# Computed density, effective electron mass and minimum direct gap, crystals that contain barium

For 8 crystals that contain barium I calculated the density, effective electron mass and minimum direct gap with mBEEF, using VASP. The results are in the table. The mean atomic mass in the table is not a calculated result. It follows from the formula.

```
crystal             mean atomic mass (u)  density (g/cm³)  electron mass (mₑ)  minimum direct gap (eV)
Ba2NiPtO6 (P3m1)                      62              7.1                 2.5                     1.36
Ba4ClF7 (Pm)                          60              4.7                 0.6                     6.90
BaSrPb2O6 (Imm2)                      74              7.9                 0.5                     0.39
Ba2AuN (R3m)                         121              7.0                 0.4                     1.14
Ba2MgS3 (P-3m1)                       66              4.0                 0.5                     3.22
BaNa2SiS4 (I-42m)                     42              2.8                 0.5                     3.69
BaNa2SiTe4 (I-42m)                    90              4.2                 0.4                     1.78
BaNa2SiSe4 (I-42m)                    66              3.8                 0.5                     3.05
```

As a rule in this table, a higher density goes together with a smaller minimum direct gap. Ba4ClF7 and BaNa2SiSe4 go against this. Ba4ClF7 has the higher density of the two, 4.7 g/cm³ compared with 3.8 g/cm³, but its minimum direct gap, 6.90 eV, is larger than the 3.05 eV of BaNa2SiSe4. Mean density: 3.6 g/cm³ for the 3 crystals that contain silicon, 6.1 g/cm³ for the others.